This table gives calculated gap between filled and empty levels and substitution energy for 9 point defects in crystals that contain lutetium. The method is PBEsol, and the calculations were done in GPAW 26.7.0.

\begin{tabular}{lrrrr}
\hline
crystal & crystal structure & defect & gap between filled and empty levels (eV) & substitution energy (eV) \\
\hline
LuNiSb & half-Heusler & Sc-doped, cell of 24 atoms & 0.2 & -0.1 \\
Lu2O3 & P-3m1 & Pb-doped, −1.5\% biaxial strain in the (0001) plane, cell of 30 atoms & 0.0 & 7.2 \\
LuNiBi & I-4m2 & Te-doped, −1\% biaxial strain in the (001) plane, cell of 24 atoms & 0.0 & -0.3 \\
Lu2MgS4 & spinel & Ag-doped, cell of 28 atoms & 0.0 & 3.5 \\
LuScTa2O8 & P2 & Mo-doped, cell of 24 atoms & 0.3 & 3.8 \\
LuAgO2 & R-3m & Na-doped, cell of 28 atoms & 2.3 & -1.8 \\
LuPO4 & I4\_1/amd & Ti-doped, cell of 36 atoms & 0.6 & 3.5 \\
LuTaO4 & C2/c & Nb-doped, cell of 24 atoms & 3.6 & 0.3 \\
LuVS4 & I4\_1/amd & Ti-doped, cell of 36 atoms & 0.0 & -0.3 \\
\hline
\end{tabular}

The gap between filled and empty levels does not follow the substitution energy in any consistent way here.